Calculated band gap and effective hole mass for crystals that contain chlorine

I ran rev-vdW-DF2 calculations in Quantum ESPRESSO 7.5 for 8 crystals that contain chlorine, and the table collects the resulting band gap and effective hole mass. The mean atomic mass is listed for reference. It is fixed by the formula rather than computed.

\begin{tabular}{lrrr}
\hline
crystal & band gap (eV) & hole mass (mₑ) & mean atomic mass (u) \\
\hline
CoBr2Cl (Cmcm) & 0.7 & 3.295 & 63.5 \\
In2BrCl (Amm2) & 1.1 & 0.332 & 86.2 \\
MoSiN2Cl4 (Amm2) & 1.8 & 1.277 & 36.7 \\
LaTeCl (P6\_3mc) & 2.1 & 1.418 & 100.7 \\
HgCl (I4/mmm) & 2.2 & 1.199 & 118.0 \\
ClF3 (Cmc2\_1) & 2.6 & 3.897 & 23.1 \\
CaSnCl4 (P4/nmm) & 2.8 & 1.509 & 50.1 \\
BeCl2 (Ibam) & 6.3 & 2.901 & 26.6 \\
\hline
\end{tabular}

On the whole, the mean atomic mass goes down as the effective hole mass goes up: where the effective hole mass is larger, the mean atomic mass is usually lower. CoBr2Cl and MoSiN2Cl4 are a case where the trend breaks. Although CoBr2Cl has the larger effective hole mass, at 3.295 mₑ versus 1.277 mₑ, its mean atomic mass is higher, at 63.5 u versus 36.7 u.